The formation energy and effective electron mass of crystals of three elements

Using PBE in Quantum ESPRESSO, we calculated the formation energy and effective electron mass of 12 crystals of three elements, and the results are collected in the table below. Unlike the other columns, the mean atomic mass was not calculated but simply read off the chemical formula.

| crystal | structure | formation energy (eV/atom) | electron mass (mₑ) | mean atomic mass (u) |
|---|---|---|---|---|
| NaLi3H4 | Pm-3m | -0.310 | 0.4 | 6.0 |
| TiSiO4 | Pnc2 | -2.752 | 2.3 | 23.3 |
| K5NaS3 | P-62m | -0.903 | 0.3 | 35.0 |
| Ga2InN3 | Imm2 | -0.243 | 0.1 | 49.4 |
| AlIn2N3 | P-3m1 | -0.071 | 0.1 | 49.8 |
| HfSn3O8 | P2/m | -2.085 | 0.2 | 55.2 |
| CdSnO3 | R32 | -1.359 | 0.1 | 55.8 |
| Sr4SeO3 | Pm-3m | -2.252 | 0.5 | 59.7 |
| LaInO3 | Pnma | -2.468 | 0.5 | 60.3 |
| Cu3I2Br | Cc | -0.257 | 0.1 | 87.4 |
| Zn2CdTe3 | Cm | -0.435 | 0.1 | 104.3 |
| TaFeSb | half-Heusler | -0.269 | 0.4 | 119.5 |

Where the effective electron mass is larger, the formation energy is usually lower. One pair that breaks the pattern is TaFeSb and CdSnO3. Although TaFeSb has a larger effective electron mass (0.4 mₑ, compared with 0.1 mₑ for CdSnO3), its formation energy is higher (-0.269 eV/atom, compared with -1.359 eV/atom).

AlIn2N3 has the highest formation energy in the table, -0.071 eV/atom, and TiSiO4 the lowest formation energy, -2.752 eV/atom. If the table is split in two, the 5 crystals that contain oxygen average -2.183 eV/atom in formation energy, while the remaining ones average -0.355 eV/atom.